Crystals of three elements and their maximum atomic spin moment and formation energy

We calculated the maximum atomic spin moment and formation energy of 12 crystals of three elements at the PBE+U level with VASP. The values are listed in the table below. The mean atomic mass is fixed by the chemical formula and is therefore not a result of the calculations.

```
crystal    structure  max. spin moment of an atom (μB)  mean atomic mass (u)  formation energy (eV/atom)
GdAu2Sn4        Pnma                               7.0                   147                      -0.307
GdGa3Co2        Cmcm                               6.9                    81                      -0.438
GdIr4Sn6       I-42m                               6.9                   149                      -0.402
LaGdP10       P2_1/m                               6.9                    50                      -0.571
EuMgSi          Pnma                               6.7                    68                      -0.425
Eu3Au8Sn4     P6_3mc                               6.7                   167                      -0.479
Li6MnO4     P4_2/nmc                               4.5                    15                      -2.076
NaMn4F13         I-4                               3.9                    27                      -2.685
Mn3Sn2O9          Cc                               3.8                    39                      -1.675
K4V5O12        P-3m1                               2.2                    29                      -2.319
Y3NiO6        Cmc2_1                               2.0                    42                      -3.221
Ni3Pb2F10       C2/m                               1.8                    52                      -2.454
```

The maximum atomic spin moment ranges from 1.8 μB for Ni3Pb2F10 to 7.0 μB for GdAu2Sn4. The formation energy and the maximum atomic spin moment are positively correlated in this set, in that a higher formation energy usually goes together with a larger maximum atomic spin moment. EuMgSi and LaGdP10 depart from this trend: EuMgSi has the higher formation energy (-0.425 eV/atom against -0.571 eV/atom), yet its maximum atomic spin moment is smaller (6.7 μB against 6.9 μB). A comparison of K4V5O12 with NaMn4F13 gives a further counter-example. Despite its higher formation energy (-2.319 eV/atom, against -2.685 eV/atom for NaMn4F13), K4V5O12 shows a maximum atomic spin moment of 2.2 μB, which is smaller than the value of 3.9 μB obtained for NaMn4F13. Averaged over the 4 crystals that contain gadolinium, the maximum atomic spin moment is 6.9 μB. For the other crystals the average is 4.0 μB.